# Results for films with (0001) faces: surface energy and work function

The table lists surface energy and work function for 14 films with (0001) faces. All values were calculated with PBE in GPAW.

```
crystal         crystal structure    film  surface energy (J/m²)  work function (eV)
Tl(0001)                      hcp   8.3 Å                  0.296               3.602
MgCd3(0001)              P6_3/mmc  12.6 Å                  0.365               4.002
Ag(0001)                      hcp   7.2 Å                  0.768               4.508
Al(0001)                 P6_3/mmc  16.6 Å                  0.818               4.113
NaMo3Se3(0001)             P6_3/m   6.8 Å                  0.884               4.233
HfPd3(0001)              P6_3/mmc  11.6 Å                  1.568               4.880
TaGe2(0001)                P6_222  13.6 Å                  1.698               4.377
Rh(0001)                      hcp   8.8 Å                  1.959               5.222
MoSi2(0001)                P6_222   8.8 Å                  2.016               4.175
HfNi3(0001)              P6_3/mmc   8.6 Å                  2.043               4.771
VSi2(0001)                 P6_422   4.2 Å                  2.054               4.325
Ru(0001)                      hcp   4.2 Å                  2.528               5.011
NbCo3(0001)              P6_3/mmc   8.3 Å                  2.661               4.987
TaCo3(0001)                  R-3m  10.4 Å                  2.739               5.048
```

The surface energy and the work function tend to go together. A higher surface energy usually comes with a larger work function. One exception is MoSi2(0001) against Ag(0001). MoSi2(0001) has the higher surface energy (2.016 J/m² against 0.768 J/m²), but its work function is smaller: 4.175 eV against 4.508 eV. VSi2(0001) and HfPd3(0001) break the tendency too. VSi2(0001) has the higher surface energy, 2.054 J/m² against 1.568 J/m². Yet its work function is smaller: 4.325 eV against 4.880 eV. Of these crystals, Rh(0001) has the largest work function, at 5.222 eV. Tl(0001) has the smallest work function, at 3.602 eV.